For each of 10 crystals that contain oxygen, the table gives elastic constant C13 and effective electron mass. These are PBE results obtained with SIESTA 5.4.2.

```
crystal	C13 (GPa)	electron mass (mₑ)
Sc2SnPbO6 (R-3)	59.15	0.96
KNbO3 (R3m)	59.95	0.76
LiRhO2 (R-3m)	61.85	0.68
ZrCdO3 (R32)	88.89	0.35
ZrO2 (P4_2/nmc)	53.16	0.79
ScInO3 (R32)	104.27	0.34
KNbSO2 (P4mm)	38.82	0.49
KLi2AuO2 (I4mm)	41.51	1.10
HfO2 (P4_2/nmc)	58.17	0.79
ScInO3 (R3c)	103.92	0.39
```

- Elastic constant C13 ranges from 38.82 GPa for KNbSO2 to 104.27 GPa for ScInO3 (R32).
- As a tendency, effective electron mass is smaller in crystals whose elastic constant C13 is higher.
- Against the tendency: elastic constant C13 59.15 GPa for Sc2SnPbO6 and 38.82 GPa for KNbSO2, effective electron mass 0.96 mₑ and 0.49 mₑ. The effective electron mass of Sc2SnPbO6 is thus larger despite its higher elastic constant C13.

Synthesizability is not addressed here. Some of the crystals are known only on paper.